# Point defects in crystals that contain sulfur: substitution energy and gap between filled and empty levels

6 point defects in crystals that contain sulfur. Columns: substitution energy and gap between filled and empty levels. Values calculated with optPBE-vdW, run in VASP.

| crystal | crystal structure | defect | substitution energy (eV) | gap between filled and empty levels (eV) |
|---|---|---|---|---|
| GeS2 | P4_2/nmc | Se-doped, cell of 24 atoms | 0.357 | 0.619 |
| Sn2Sb2Te4S | P-3m1 | Se-doped, cell of 36 atoms | -0.280 | 0.196 |
| MgCu2SiS4 | Pmn2_1 | Sb-doped, cell of 32 atoms | 2.360 | 0.018 |
| CuIrGeS4 | Imma | Al-doped, cell of 28 atoms | -1.638 | 0.000 |
| Hf2PtS6 | P-3m1 | As-doped, cell of 36 atoms | 2.925 | 0.000 |
| SiS2 | CdI2 type | V-doped, cell of 27 atoms | -0.448 | 0.000 |

The table gives no clear link between substitution energy and gap between filled and empty levels. Energies are for neutral defects, with atoms taken from or returned to the pure elements.